This table holds net spin moment per atom, mean nearest-neighbour distance and band gap of 6 crystals that contain sulfur, all worked out by calculation in VASP with PBE.

```
crystal	structure	net moment per atom (μB)	mean nearest-neighbour distance (Å)	band gap (eV)
Cd3CoS4	Amm2	0.375	2.4272	0.33
Zr2HfMoS8	C2/m	0.127	2.5009	0.00
MnNi6S8	Fm-3m	0.179	2.3449	0.00
Rb4MoSeS3	R3m	0.222	2.8173	0.35
NaCrTeS4	P2/m	0.429	2.5297	0.55
CrPS2O2	Cmmm	0.509	1.9531	0.00
```

The tendency is for the band gap to be larger in crystals whose mean nearest-neighbour distance is larger. Zr2HfMoS8 and Cd3CoS4 are an exception. The mean nearest-neighbour distance of Zr2HfMoS8, 2.5009 Å, exceeds that of Cd3CoS4, 2.4272 Å, yet the band gap of Zr2HfMoS8 is smaller: 0.00 eV against 0.33 eV. Rb4MoSeS3 has the largest mean nearest-neighbour distance in the table, at 2.8173 Å, and CrPS2O2 the smallest, at 1.9531 Å.